For 15 crystals of space group R3m that contain oxygen I ran LDA calculations in FLEUR. The table shows the resulting band gaps. The crystal structures come from a prior PBEsol relaxation. The average atomic mass is fixed by the formula, so it doesn't depend on the calculations.

```
crystal,band gap (eV),mean atomic mass (u)
HfTiCO,0.000,63.6
CoPdSeO,0.000,65.1
InGaZnO4,1.211,44.8
BaSrTi2O6,2.082,41.7
Zn3AlInO6,1.331,39.4
MgGaInO4,2.039,39.0
Sc2O3,2.867,27.6
Al2O3,4.141,20.4
LiCoSeO,0.481,40.2
AlInCdO4,1.015,45.5
InCuO3,0.000,45.3
MgAlInO4,2.587,32.9
InAgO3,0.000,54.1
KNbO3,2.109,36.0
BaTiO3,2.282,46.6
```

Crystals with a larger band gap mostly have a lower mean atomic mass, though not in every case. I'd point to BaTiO3 and LiCoSeO as one exception. The band gap is 2.282 eV for BaTiO3 and 0.481 eV for LiCoSeO, while the mean atomic mass is 46.6 u for BaTiO3 and 40.2 u for LiCoSeO, so the mean atomic mass of BaTiO3 is higher despite its larger band gap.